Table entries give the density and mean nearest-neighbour distance for 10 crystals of space group I4_1/amd. These values come from MACE-MPA-0 calculations carried out in MACE. The column of mean atomic masses is derived from the formula, not from the calculations.

| crystal | mean atomic mass (u) | density (g/cm³) | mean nearest-neighbour distance (Å) |
|---|---|---|---|
| LuPO4 | 44.99 | 6.401 | 1.675 |
| LiSbSe2 | 71.66 | 5.108 | 2.845 |
| LiSbS2 | 48.21 | 3.916 | 2.720 |
| Ti2C | 35.91 | 4.477 | 2.075 |
| Mo2N | 68.64 | 9.270 | 2.116 |
| TiAg | 77.87 | 7.413 | 2.896 |
| ZnAu2O4 | 74.76 | 8.428 | 2.017 |
| VO2 | 27.65 | 3.974 | 1.934 |
| CdCu2 | 79.83 | 8.864 | 2.657 |
| Sc2N | 34.64 | 3.633 | 2.227 |

The density ranges from 3.633 g/cm³ for Sc2N to 9.270 g/cm³ for Mo2N. A higher mean atomic mass usually goes together with a higher density in this table.

The tendency does not hold for TiAg and Mo2N: TiAg has the higher mean atomic mass, 77.87 u against 68.64 u, but a lower density, 7.413 g/cm³ against 9.270 g/cm³. Density is the mean atomic mass divided by the volume per atom. The atoms of TiAg are heavier than those of Mo2N. They also take up more room, with 17.442 Å³ against 12.295 Å³. The gain in volume is larger than the gain in mass, so TiAg is the less dense of the two.